I have now computed lattice parameter a and density for 17 crystals with the rock-salt structure with optB88-vdW, running CP2K 2026.2, and the results are collected in the following table. Mean atomic masses follow from the formulas alone. They are not output of the calculations.

```
crystal  mean atomic mass (u)   a (Å)  density (g/cm³)
KBr                        60  6.5663            2.792
RbBr                       83  6.8883            3.361
LiBr                       43  5.4841            3.497
SrS                        60  6.0355            3.616
CaSe                       60  5.9253            3.801
BaS                        85  6.4155            4.261
ScN                        29  4.5035            4.288
GeSe                       76  5.7248            5.367
LaAs                      107  6.2094            5.932
SnO                        67  5.1776            6.447
AgF                        63  4.9752            6.843
GaN                        42  4.2945            7.022
LuBi                      192  6.2414           10.489
TaP                       106  5.0718           10.789
TaAs                      128  5.2848           11.514
HfN                        96  4.5263           13.789
TaN                        97  4.4025           15.175
```

On the whole, a lower density is mostly found in the crystals whose lattice parameter a is larger. I note an exception in LuBi compared with ScN: its lattice parameter a is larger (6.2414 Å versus 4.5035 Å), while its density is higher (10.489 g/cm³ versus 4.288 g/cm³). In the series TaN 4.4025 Å, TaP 5.0718 Å, TaAs 5.2848 Å, only one element changes, moving down a group, and the lattice parameter a rises at each step. I split the table: the mean lattice parameter a is 4.4317 Å for the 4 crystals that contain nitrogen and 5.8462 Å for the remaining ones. The lattice parameter a of ScN, 4.5035 Å, is close to that of HfN, 4.5263 Å. The density is not, since I get 4.288 g/cm³ and 13.789 g/cm³.